**The degree of spin polarisation near the Fermi level and net spin moment per atom of elemental crystals**

Using VASP and r2SCAN, we obtained the degree of spin polarisation near the Fermi level and net spin moment per atom of 8 elemental crystals, listed in the table that follows.

```
crystal  structure  degree of spin polarisation (%)  net moment per atom (μB)
Tm             hcp                            76.21                      1.10
Co           Fd-3m                            70.70                      1.85
Fe             fcc                            68.32                      2.81
Ni        P6_3/mmc                            75.56                      0.70
Fe             bcc                            67.59                      2.62
Ti           Pm-3n                            32.16                      0.92
Co             bcc                            71.84                      1.91
Rh             bcc                            35.92                      0.76
```

Comparing the net spin moment per atom with the degree of spin polarisation near the Fermi level, no clear trend emerges across these crystals. Fe (fcc) has the largest net spin moment per atom in the table, at 2.81 μB, and Ni has the smallest net spin moment per atom, at 0.70 μB.